# Calculated minimum optical phonon frequency and transverse speed of sound of crystals of space group Pnma

Below are minimum optical phonon frequency and transverse speed of sound for 11 crystals of space group Pnma. These are calculated values, obtained with PBEsol in VASP 6.6.1.

| crystal | min. optical phonon at Γ (cm⁻¹) | transverse speed of sound (km/s) |
|---|---|---|
| NbPdSi | 108 | 3.285 |
| CaF2 | 86 | 3.036 |
| LuPtSi | 82 | 2.371 |
| ScPdSi | 79 | 3.102 |
| Sr2Sn | 50 | 1.819 |
| Ba2Si | 38 | 1.688 |
| TlAgS | 24 | 1.208 |
| TlAgSe | 22 | 1.234 |
| AlInTe2 | 20 | 1.457 |
| CsBaBr3 | 16 | 1.214 |
| PbBr2 | 16 | 1.041 |

In most cases, the crystal with the higher transverse speed of sound also has the higher minimum optical phonon frequency. AlInTe2 and TlAgS go against this tendency. AlInTe2 has the higher transverse speed of sound of the two (1.457 km/s against 1.208 km/s). Yet its minimum optical phonon frequency is lower: 20 cm⁻¹ against 24 cm⁻¹. For NbPdSi the transverse speed of sound is 3.285 km/s, the highest value here. For PbBr2 it is 1.041 km/s, the lowest value. Of the crystals listed, 4 contain silicon. Their mean transverse speed of sound is 2.611 km/s, against 1.573 km/s for the others.